For 9 films with (010) faces that contain tungsten we give the mean nearest-neighbour distance and surface energy. All values were computed with PET-OMAD-S using UPET 0.3.1.

| crystal | crystal structure | film | mean nearest-neighbour distance (Å) | surface energy (J/m²) |
|---|---|---|---|---|
| NbWO4(010) | Cmmm | 14.2 Å | 1.96 | 1.1 |
| Nb2WMo(010) | Cmm2 | 9.2 Å | 2.71 | 2.7 |
| WMo3Si8(010) | Immm | 11.8 Å | 2.55 | 2.4 |
| TiTaW2(010) | Cmm2 | 9.2 Å | 2.70 | 2.7 |
| NbW(010) | Cmme | 6.8 Å | 2.71 | 2.8 |
| Ta2WMo2(010) | Fmmm | 6.9 Å | 2.71 | 2.9 |
| ZrWSi2Ge2(010) | Amm2 | 7.1 Å | 2.63 | 1.6 |
| WMoO4(010) | Cmmm | 3.5 Å | 1.95 | 1.4 |
| RuWO4(010) | Cmmm | 3.4 Å | 1.93 | 0.8 |

On the whole, the surface energy is higher where the mean nearest-neighbour distance is larger. The tendency does not hold for NbWO4(010) and WMoO4(010). Although NbWO4(010) has the larger mean nearest-neighbour distance of the two (1.96 Å, 1.95 Å), its surface energy of 1.1 J/m² is lower than the 1.4 J/m² of WMoO4(010). At 2.9 J/m², the surface energy of Ta2WMo2(010) is the highest in the table. That of RuWO4(010), 0.8 J/m², is the lowest. Crystals that contain oxygen (3 of them) have an average surface energy of 1.1 J/m², and the others one of 2.5 J/m².